The table below gives the electron affinity, minimum direct gap and ionisation energy of 6 films that contain arsenic, calculated with LDA in Quantum ESPRESSO. The crystal structures had been relaxed beforehand with r2SCAN.

```
crystal	crystal structure	film	electron affinity (eV)	minimum direct gap (eV)	ionisation energy (eV)
Al2GaAs3(010)	Imm2	18.3 Å	4.413	1.327	5.321
Al3AsPN(11-20)	P3m1	3.7 Å	4.119	1.610	5.721
In2SbAs(110)	I-42d	8.9 Å	4.253	0.671	4.925
AlInAsP(11-20)	P3m1	8.2 Å	4.056	1.588	5.644
Al3As2P(010)	Imm2	6.0 Å	5.245	0.516	5.730
Al3Ga2As5(11-20)	R3m	8.0 Å	4.346	1.456	5.398
```

- Across these crystals, the minimum direct gap and the ionisation energy vary without any clear relation to each other.
- The mean ionisation energy is 5.698 eV for the 3 crystals that contain phosphorus, against 5.215 eV for the rest.
- At 5.730 eV, the ionisation energy of Al3As2P(010) is the highest in the table. That of In2SbAs(110), at 4.925 eV, is the lowest.